### Titanium-doped crystals that contain phosphorus, calculated distance to the site's neighbours and change in volume per atom

This table covers 15 titanium-doped crystals that contain phosphorus. Listed are distance to the site's neighbours and change in volume per atom, calculated at the PET-OMat-S level with UPET.

\begin{tabular}{lrrrr}
\hline
crystal & crystal structure & defect & mean distance to neighbours (Å) & change in volume (\%) \\
\hline
Nb2AsP & Pc & Ti-doped, cell of 32 atoms & 2.575 & -0.22 \\
TaNb3As2P2 & Cm & Ti-doped, cell of 24 atoms & 2.569 & -0.27 \\
GaInSbP & R3m & Ti-doped, cell of 28 atoms & 2.568 & -0.45 \\
Nb6AsP5 & Cm & Ti-doped, cell of 36 atoms & 2.559 & -0.23 \\
TaNb3P4 & C2 & Ti-doped, cell of 32 atoms & 2.530 & -0.24 \\
MoP2 & Cmc2\_1 & Ti-doped, cell of 36 atoms & 2.505 & 0.30 \\
Hf4BiAsP2 & P-6m2 & Ti-doped, cell of 32 atoms & 2.469 & -0.69 \\
Al3Ga3As4P2 & P3m1 & Ti-doped, cell of 36 atoms & 2.465 & 0.53 \\
Al5As2P3 & R3m & Ti-doped, cell of 30 atoms & 2.462 & 0.47 \\
Al3GaAs2P2 & Cm & Ti-doped, cell of 32 atoms & 2.450 & 0.63 \\
Al2AsP & P-4m2 & Ti-doped, cell of 32 atoms & 2.435 & 0.58 \\
GaIn3P4 & Cm & Ti-doped, cell of 32 atoms & 2.421 & -1.02 \\
GaInP2 & R3m & Ti-doped, cell of 28 atoms & 2.404 & -1.38 \\
InBP2 & R3m & Ti-doped, cell of 28 atoms & 2.352 & -4.59 \\
SrFe2P4O14 & P-1 & Ti-doped, cell of 42 atoms & 1.972 & -0.01 \\
\hline
\end{tabular}

In this table, distance to the site's neighbours and change in volume per atom show no clear relation.